Computed minimum direct gap and density of selected crystals that contain silicon

For 12 crystals that contain silicon, the minimum direct gap and density were calculated in tblite with GFN1-xTB. The results are tabulated here.

```
crystal           minimum direct gap (eV)  density (g/cm³)
Si3N4 (P6_3/m)                      5.208             2.94
Si2GeN4 (Cc)                        3.680             4.03
SiC3 (R3m)                          3.240             3.21
SiGeC14 (Imm2)                      3.148             3.93
ZrSi4GeN8 (I-4)                     2.094             4.11
Si2C3 (R3m)                         1.055             2.94
ZrSi6C7 (I-4m2)                     0.876             3.40
HfTiSi8C10 (Cm)                     0.791             4.04
SiGe (C2/m)                         0.663             3.62
Si10GeSn (Cm)                       0.419             2.86
Si3Ge4Sn (P-4m2)                    0.368             4.24
Si5Ge3 (P-43m)                      0.245             3.26
```

Si10GeSn sits at the bottom in density with 2.86 g/cm³. Si3Ge4Sn sits at the top with 4.24 g/cm³. No clear relation between the minimum direct gap and the density is seen in this table.